Calculated with PBEsol in VASP, the ionisation energy, electron affinity and band gap of 8 films with (100) faces are summarized in the following table.

<table>
<tr><th>crystal</th><th>crystal structure</th><th>film</th><th>ionisation energy (eV)</th><th>electron affinity (eV)</th><th>band gap (eV)</th></tr>
<tr><td>Mg3Zn2O5(100)</td><td>C2/m</td><td>4.3 Å</td><td>4.2</td><td>4.1</td><td>0.0</td></tr>
<tr><td>KAgTe(100)</td><td>P4/nmm</td><td>7.1 Å</td><td>3.7</td><td>2.6</td><td>1.1</td></tr>
<tr><td>SiGe(100)</td><td>Imm2</td><td>7.9 Å, H-capped</td><td>4.6</td><td>3.5</td><td>1.1</td></tr>
<tr><td>Cd4HgTe5(100)</td><td>Imm2</td><td>6.9 Å</td><td>5.2</td><td>3.9</td><td>1.3</td></tr>
<tr><td>Si3Ge(100)</td><td>Pmn2_1</td><td>5.8 Å, H-capped</td><td>4.7</td><td>3.4</td><td>1.4</td></tr>
<tr><td>HfTiO4(100)</td><td>Pmma</td><td>5.8 Å</td><td>6.5</td><td>4.2</td><td>2.3</td></tr>
<tr><td>ZrHfO4(100)</td><td>Pmmn</td><td>7.2 Å</td><td>5.9</td><td>2.4</td><td>3.5</td></tr>
<tr><td>HfO2(100)</td><td>I4_1/amd</td><td>7.9 Å</td><td>6.8</td><td>2.6</td><td>4.2</td></tr>
</table>

With few exceptions, the band gap is larger where the ionisation energy is higher. One departure from this trend involves Mg3Zn2O5(100) and KAgTe(100): although the ionisation energy of Mg3Zn2O5(100) is higher (4.2 eV versus 3.7 eV), its band gap, 0.0 eV, is smaller than that of KAgTe(100), 1.1 eV.

Of all entries, HfO2(100) has the largest band gap (4.2 eV) and Mg3Zn2O5(100) the smallest (0.0 eV). A mean band gap of 3.3 eV is found for the 3 crystals that contain hafnium, and one of 1.0 eV for all others.